# Crystals that contain carbon and their minimum direct gap, density and volume per atom

Listed here are 10 crystals that contain carbon together with their minimum direct gap, density and volume per atom, each value having been calculated at the AM05 level in VASP 6.6.1.

<table>
<tr><th>crystal</th><th>structure</th><th>minimum direct gap (eV)</th><th>density (g/cm³)</th><th>volume per atom (Å³)</th></tr>
<tr><td>HfC</td><td>zinc blende</td><td>0.197</td><td>10.177</td><td>15.5</td></tr>
<tr><td>ZrSiC2</td><td>P6_3mc</td><td>0.649</td><td>4.518</td><td>13.2</td></tr>
<tr><td>Rb2PtC2</td><td>P-3m1</td><td>1.080</td><td>4.905</td><td>26.4</td></tr>
<tr><td>HfSiC2</td><td>R3m</td><td>1.214</td><td>7.403</td><td>12.9</td></tr>
<tr><td>HfSiC2</td><td>P3m1</td><td>1.350</td><td>7.407</td><td>12.9</td></tr>
<tr><td>Al2CO</td><td>P-6m2</td><td>1.884</td><td>3.242</td><td>10.5</td></tr>
<tr><td>SrC2</td><td>I4/mmm</td><td>2.348</td><td>3.288</td><td>18.8</td></tr>
<tr><td>Mg2C3</td><td>Pnnm</td><td>2.634</td><td>2.242</td><td>12.5</td></tr>
<tr><td>SiC</td><td>R3m</td><td>3.082</td><td>3.224</td><td>10.3</td></tr>
<tr><td>Be2C</td><td>antifluorite</td><td>4.083</td><td>2.483</td><td>6.7</td></tr>
</table>

Among the crystals in the table, HfC has the highest density, at 10.177 g/cm³, while Mg2C3 has the lowest, at 2.242 g/cm³. As a rule, those crystals whose minimum direct gap is larger have a density that is lower. Not every crystal fits. HfSiC2 (P3m1) has a larger minimum direct gap than ZrSiC2 (1.350 eV against 0.649 eV), but a higher density (7.407 g/cm³ against 4.518 g/cm³).